Density of states near the Fermi level and work function in films that contain hafnium

The density of states near the Fermi level and work function of 12 films that contain hafnium follow. They were calculated with the unnamed code, using r2SCAN. Structures: relaxed first with PBE, a separate method.

```
crystal           crystal structure    film  DOS within 0.2 eV of the Fermi level (states/eV per atom)  work function (eV)
HfWO4(100)                   Pmn2_1   7.6 Å                                                      0.252                2.76
Hf4C3N(11-20)                  R-3m   8.2 Å                                                      0.255                3.52
HfTiCN(11-20)                   R3m   4.7 Å                                                      0.307                3.46
Hf3NbC4(11-20)                 R-3m   6.5 Å                                                      0.357                3.36
Hf3Ti2N5(100)                  C2/m  18.2 Å                                                      0.404                4.15
ZrHfSi2(100)                 P2_1/m  15.9 Å                                                      0.409                3.54
ZrHfNbN3(11-20)                P3m1   6.4 Å                                                      0.503                3.09
HfNbW2C3(11-20)                 R3m   6.3 Å                                                      0.511                3.76
ZrHf3N4(100)                   Imm2   6.3 Å                                                      0.511                4.02
HfNbAl6(010)                   C2/m   3.9 Å                                                      0.604                4.23
HfTaNb2N4(11-20)               P3m1   4.5 Å                                                      0.629                4.05
Hf4CdPd(100)                   C2/m  17.8 Å                                                      0.999                3.99
```

The highest density of states near the Fermi level belongs to Hf4CdPd(100), at 0.999 states/eV per atom. The lowest density of states near the Fermi level belongs to HfWO4(100), at 0.252 states/eV per atom. The work function and the density of states near the Fermi level tend to rise together. A larger work function usually comes with a higher density of states near the Fermi level.

An exception: Hf3Ti2N5(100) has a larger work function than HfNbW2C3(11-20) (4.15 eV against 3.76 eV). Its density of states near the Fermi level is lower all the same (0.404 states/eV per atom against 0.511 states/eV per atom). A close work function does not imply a close density of states near the Fermi level. For ZrHf3N4(100) the values are 4.02 eV and 0.511 states/eV per atom. For Hf4CdPd(100) they are 3.99 eV and 0.999 states/eV per atom.